# Calculated band gaps, crystals of space group Pm that contain nitrogen

Below: band gaps for 10 crystals of space group Pm that contain nitrogen, as calculated with LDA in FLEUR. Geometry: relaxed with PBEsol prior to the calculations recorded here. Mean atomic mass was not a result of the runs. It was worked out from each formula.

```
crystal     band gap (eV)  mean atomic mass (u)
ZrHf4TiN4           0.000                    91
Al2GaInN4           1.693                    37
La4HN3F2            1.318                    64
GaAlN2              1.669                    31
TaNb2VC2N2          0.000                    59
TaNbCN              0.000                    75
YSc6Ga3N10          0.759                    35
ScGaInN3            0.512                    45
ZrHf3C2N2           0.000                    85
NbVCN               0.000                    42
```

The 4 crystals that contain carbon had a mean band gap of 0.000 eV. The others had a mean of 0.992 eV. The table showed a tendency for the band gap to be smaller in crystals whose mean atomic mass was higher. Against this tendency, the band gap of La4HN3F2 (1.318 eV) was larger than that of NbVCN (0.000 eV), even though La4HN3F2 had the higher mean atomic mass (64 u against 42 u). LDA usually underestimates band gaps compared with measurement. Calculations like these do not tell whether a crystal can be made. Some of the crystals listed exist only on paper.